### The maximum gap near the Fermi level, distance to the site's neighbours and maximum atomic spin moment of point defects in crystals that contain copper from calculations

The table lists the maximum gap near the Fermi level, distance to the site's neighbours and maximum atomic spin moment of 6 point defects in crystals that contain copper. We calculate all values with r2SCAN in VASP 6.6.1.

```json
[
  {"crystal": "GaCuSe2", "crystal structure": "I-42d", "defect": "V-doped, cell of 32 atoms", "max. gap near the Fermi level (eV)": 0.8, "mean distance to neighbours (Å)": 2.44, "max. spin moment of an atom (μB)": 1.990},
  {"crystal": "SrCu2O2", "crystal structure": "I4_1/amd", "defect": "25% N", "max. gap near the Fermi level (eV)": 1.4, "mean distance to neighbours (Å)": 1.80, "max. spin moment of an atom (μB)": 0.308},
  {"crystal": "VCu3Se4", "crystal structure": "P-43m", "defect": "Ni-doped, cell of 32 atoms", "max. gap near the Fermi level (eV)": 0.7, "mean distance to neighbours (Å)": 2.34, "max. spin moment of an atom (μB)": 0.667},
  {"crystal": "Cu2WS4", "crystal structure": "–", "defect": "12.5% As, sheet", "max. gap near the Fermi level (eV)": 1.1, "mean distance to neighbours (Å)": 2.39, "max. spin moment of an atom (μB)": 0.238},
  {"crystal": "AlCuO2", "crystal structure": "P6_3/mmc", "defect": "P-doped, cell of 32 atoms", "max. gap near the Fermi level (eV)": 1.4, "mean distance to neighbours (Å)": 2.22, "max. spin moment of an atom (μB)": 0.282},
  {"crystal": "CuCSN", "crystal structure": "P6_3mc", "defect": "Si-doped, cell of 32 atoms", "max. gap near the Fermi level (eV)": 1.5, "mean distance to neighbours (Å)": 1.64, "max. spin moment of an atom (μB)": 0.124}
]
```

Crystals with a larger maximum gap near the Fermi level tend to have a smaller distance to the site's neighbours. V-doped GaCuSe2 does not follow this trend. Its maximum gap near the Fermi level is larger than that of Ni-doped VCu3Se4 (0.8 eV against 0.7 eV), but its distance to the site's neighbours is larger (2.44 Å against 2.34 Å).